Calculations with r2SCAN in the unnamed code give the volume per atom and effective hole mass of 14 crystals that contain cadmium, collected in the table.

```
crystal,volume per atom (Å³),hole mass (mₑ)
Cd2SiGeAs4 (I-4),24.60,0.11
Mg3Cd3As4 (P-43m),24.41,0.16
Mg2CdHg2Te5 (C222),34.74,0.23
Zn3Cd8HgSe10S2 (P1),26.70,0.27
MgCdSi2As2P2 (P-4),22.30,0.30
MgCdSi2P4 (I-4),21.04,0.36
Cd5S4O (I-4m2),23.15,0.36
Ba4ZnCd3Se4O4 (Pm),24.05,0.49
Zn2Cd3TeS4 (I-4m2),24.58,0.52
CdAgAuSiS4 (I-4),22.06,0.86
CdSn2O3 (C2/m),17.73,1.22
HfCd2SnO6 (C2/m),12.43,2.01
CdBi2O6 (Pmn2_1),14.15,2.47
HfCd2SnO6 (R3),12.56,2.51
```

Mg2CdHg2Te5 has the largest volume per atom in the table at 34.74 Å³, while HfCd2SnO6 (C2/m) has the smallest at 12.43 Å³. Crystals with a larger volume per atom tend to have a smaller effective hole mass. Compared with MgCdSi2As2P2, Zn2Cd3TeS4 has a larger volume per atom, 24.58 Å³ against 22.30 Å³, and nevertheless a larger effective hole mass, 0.52 mₑ against 0.30 mₑ. The mean volume per atom is 14.24 Å³ among the 3 crystals that contain tin and 23.80 Å³ among the others.